For 12 crystals that contain zirconium I calculated the mean nearest-neighbour distance and density with PET-OMAD-S, using UPET 0.3.1, and collected the results below. The mean atomic mass column isn't a calculated result. It follows directly from the formula.

| crystal | structure | mean atomic mass (u) | mean nearest-neighbour distance (Å) | density (g/cm³) |
|---|---|---|---|---|
| ZrSiC2 | Pm | 35.8 | 1.9709 | 4.8 |
| Sr2ZrTiO6 | P4/mcc | 41.0 | 2.1030 | 5.4 |
| Zr2SiGe3N8 | Cm | 38.6 | 1.9356 | 5.8 |
| ZrTi2VN2 | Amm2 | 44.3 | 2.0467 | 5.9 |
| Zr2C | CdI2 type | 64.8 | 2.2771 | 6.4 |
| ZrTi2TaSi4 | Pmmm | 60.0 | 2.6122 | 6.5 |
| ZrV4N5 | Immm | 36.5 | 2.0224 | 6.6 |
| ZrTiNb | P-6m2 | 77.3 | 2.7694 | 6.9 |
| ZrHfGe2O8 | P422 | 45.2 | 1.8570 | 7.4 |
| ZrNiGe2 | Pmn2_1 | 73.8 | 2.4792 | 7.8 |
| Zr2HfTaSi4 | Pmmm | 81.8 | 2.6623 | 8.0 |
| ZrPb2 | P2_1/m | 168.5 | 3.0740 | 11.3 |

As a rule, though with exceptions, the density is higher where the mean atomic mass is higher. ZrTi2VN2 and ZrV4N5 go against this. ZrTi2VN2 has the higher mean atomic mass of the two (44.3 u against 36.5 u), yet its density is lower: 5.9 g/cm³ against 6.6 g/cm³.

Density is mean atomic mass over volume per atom. For ZrTi2VN2 the atoms are heavier than for ZrV4N5, but the volume per atom is larger too, 12.5 Å³ against 9.2 Å³, and by enough to make ZrTi2VN2 the less dense of the two. Of all the crystals here, ZrSiC2 has the lowest density, 4.8 g/cm³, and ZrPb2 the highest, 11.3 g/cm³.